Crystals that contain palladium: mean nearest-neighbour distance and formation energy

For 11 crystals that contain palladium, the table gives the mean nearest-neighbour distance and formation energy obtained from SevenNet-0 calculations in SevenNet. The mean atomic mass is not a calculated result but follows from the formula.

| crystal | mean atomic mass (u) | mean nearest-neighbour distance (Å) | formation energy (eV/atom) |
|---|---|---|---|
| NiPdAs (P-62m) | 80.01 | 2.511 | −0.20 |
| Ta2PdO6 (Cmmm) | 62.70 | 1.988 | −2.18 |
| Ni3PdSiGe3 (Pm) | 66.06 | 2.376 | −0.38 |
| Pd2SiGe (Pmc2_1) | 78.39 | 2.479 | −0.51 |
| Pd3PtTe4 (P-3m1) | 128.09 | 2.783 | −0.37 |
| InAgAuPd (P3m1) | 131.52 | 2.742 | −0.13 |
| CoPd2PtSi4 (Pm) | 72.40 | 2.378 | −0.60 |
| Fe2PdPt (Cmmm) | 103.30 | 2.690 | −0.17 |
| SrCaInPd2 (Cc) | 91.07 | 2.907 | −0.69 |
| Co3PdSi8 (Cmmm) | 42.32 | 2.318 | −0.42 |
| Pd2Pt3 (I4/mmm) | 159.62 | 2.789 | 0.00 |

In general, a higher mean atomic mass goes with a larger mean nearest-neighbour distance in this table. An exception is InAgAuPd against SrCaInPd2: InAgAuPd has the higher mean atomic mass of the two (131.52 u against 91.07 u), yet its mean nearest-neighbour distance of 2.742 Å is smaller than that of SrCaInPd2 (2.907 Å). The mean nearest-neighbour distance ranges from 1.988 Å for Ta2PdO6 to 2.907 Å for SrCaInPd2.